Calculated values of change in volume per atom and density of states near the Fermi level for 17 point defects in crystals that contain antimony follow. Method: PBEsol, program: VASP.

| crystal | crystal structure | defect | change in volume (%) | DOS within 0.4 eV of the Fermi level (states/eV per atom) |
|---|---|---|---|---|
| MnNiSb | half-Heusler | Ga-doped, cell of 24 atoms | −2.279 | 0.310 |
| In4Sb2AsP | Cm | 12.5% Si, +3% biaxial strain in the (001) plane | −1.630 | 0.126 |
| TiSb2 | I4/mcm | As-doped, cell of 24 atoms | −1.299 | 0.407 |
| AlGa5Sb3As3 | R3 | Fe-doped, cell of 24 atoms | −1.228 | 0.250 |
| AlInSbAs | R3m | 25% Si | −1.104 | 0.446 |
| AlAgSb4O12 | P2/m | 12.5% Sn | −1.085 | 0.126 |
| HfNi2Sb | P6_3/mmc | 25% Nb | −1.067 | 0.532 |
| Ti4Sb3 | I-43d | Cd-doped, cell of 28 atoms | −0.246 | 0.873 |
| Sb | R-3m | Te-doped, cell of 32 atoms | −0.156 | 0.300 |
| CaCuSb | P6_3/mmc | Te-doped, cell of 24 atoms | −0.096 | 0.338 |
| Ag3Sb | Pmm2 | 4.17% Zn | −0.040 | 0.276 |
| AlBSbN | R3m | Zn-doped, cell of 28 atoms | 0.586 | 0.130 |
| PdSbSe | P2_13 | Br-doped, cell of 24 atoms | 1.191 | 0.375 |
| GaInSbAs | P3m1 | Pb-doped, cell of 36 atoms | 2.027 | 0.186 |
| Ga5Sb3As2 | R3m | 20% Ge | 2.253 | 0.275 |
| GaIn3Sb4 | P3m1 | 25% Te | 2.543 | 0.222 |
| Cu3SbS4 | I-42m | Cd-doped, cell of 32 atoms | 2.969 | 0.339 |

Cd-doped Cu3SbS4 has the largest change in volume per atom in the table, 2.969 %, and Ga-doped MnNiSb the smallest, −2.279 %. The density of states near the Fermi level and the change in volume per atom do not follow each other in any clear way here.